The table lists the mean nearest-neighbour distance and minimum direct gap of 10 crystals that contain nitrogen, calculated with PBEsol in VASP 6.6.1.

| crystal | mean nearest-neighbour distance (Å) | minimum direct gap (eV) |
|---|---|---|
| YSc2InN4 (Cmmm) | 2.30 | 0.7 |
| Sr2HgN2 (I4/mmm) | 2.23 | 0.8 |
| Li6AsN (P-6m2) | 2.19 | 1.1 |
| CaAlTlN2 (Cm) | 2.18 | 1.5 |
| AlGa3P2N2 (Cm) | 2.05 | 0.4 |
| AlGa4N5 (I-4m2) | 1.93 | 2.1 |
| CaSiN2 (I-42d) | 1.92 | 4.2 |
| Al4Ga3InN8 (Pm) | 1.92 | 2.2 |
| SnPN3 (Amm2) | 1.72 | 1.5 |
| AgCSN (P6_3mc) | 1.53 | 2.1 |

No crystal in the table exceeds CaSiN2 in minimum direct gap, at 4.2 eV, and none falls below AlGa3P2N2, at 0.4 eV. Crystals with a larger minimum direct gap tend to have a smaller mean nearest-neighbour distance. Compared with AgCSN, CaSiN2 has a larger minimum direct gap (4.2 eV against 2.1 eV) but a larger mean nearest-neighbour distance (1.92 Å against 1.53 Å), contrary to the trend. The same irregularity appears for Sr2HgN2 relative to AlGa3P2N2: a larger minimum direct gap of 0.8 eV, compared with 0.4 eV, goes with a larger mean nearest-neighbour distance of 2.23 Å, compared with 2.05 Å.